Formation energy, minimum direct gap and effective electron mass of crystals that contain titanium

The table lists formation energy, minimum direct gap and effective electron mass for 10 crystals that contain titanium, all calculated with PBEsol in Quantum ESPRESSO.

| crystal | structure | formation energy (eV/atom) | minimum direct gap (eV) | electron mass (mₑ) |
|---|---|---|---|---|
| HfTiO4 | Cmmm | -3.340 | 2.3 | 0.971 |
| Sr3HfTiO7 | I4mm | -3.268 | 2.1 | 0.655 |
| BaSrTi2O6 | R3m | -3.245 | 2.1 | 0.770 |
| SrCaTi2O6 | Fm-3m | -3.239 | 1.9 | 0.534 |
| BaTiO3 | cubic perovskite | -3.221 | 1.9 | 0.559 |
| SrCaTiPbO6 | I-4 | -2.459 | 1.8 | 0.415 |
| Mg2TiGeO6 | P4/mmm | -2.203 | 2.5 | 0.342 |
| SrTiBi2O6 | R32 | -1.913 | 0.7 | 0.845 |
| Mg4HfTiSe8 | P222_1 | -1.167 | 0.6 | 0.943 |
| TiIrSb | half-Heusler | -0.788 | 1.7 | 0.625 |

The largest minimum direct gap in the table is that of Mg2TiGeO6 (2.5 eV), the smallest that of Mg4HfTiSe8 (0.6 eV). The formation energy broadly runs against the minimum direct gap: a larger minimum direct gap usually comes with a lower formation energy. The trend fails for Mg2TiGeO6 and SrCaTi2O6. Although the minimum direct gap of Mg2TiGeO6 is larger (2.5 eV, against 1.9 eV), its formation energy is higher, at -2.203 eV/atom against -3.239 eV/atom.